Effective hole mass and effective electron mass of crystals of two elements

Listed are 8 crystals of two elements with their effective hole mass and effective electron mass, as calculated with WC in Elk. Structural relaxation preceded these calculations and was done with PBEsol. The mean atomic mass column follows directly from each formula and was not calculated.

| crystal | structure | hole mass (mₑ) | electron mass (mₑ) | mean atomic mass (u) |
|---|---|---|---|---|
| CdTe | wurtzite | 0.164 | 0.06 | 120.00 |
| CdSe | wurtzite | 0.160 | 0.05 | 95.69 |
| InP | zinc blende | 0.104 | 0.04 | 72.90 |
| HfO2 | fluorite | 0.749 | 0.79 | 70.16 |
| ZnO | rock salt | 0.761 | 0.18 | 40.69 |
| CaS | rock salt | 0.473 | 0.40 | 36.07 |
| TiO2 | fluorite | 0.573 | 0.68 | 26.62 |
| SiC | P6_3mc | 0.620 | 0.35 | 20.05 |

A larger effective electron mass generally goes with a larger effective hole mass in this set. The trend does not hold for TiO2 and ZnO. With 0.68 mₑ against 0.18 mₑ, the effective electron mass of TiO2 is larger, while its effective hole mass, 0.573 mₑ against 0.761 mₑ, is smaller. The effective hole mass is largest for ZnO, at 0.761 mₑ, and smallest for InP, at 0.104 mₑ.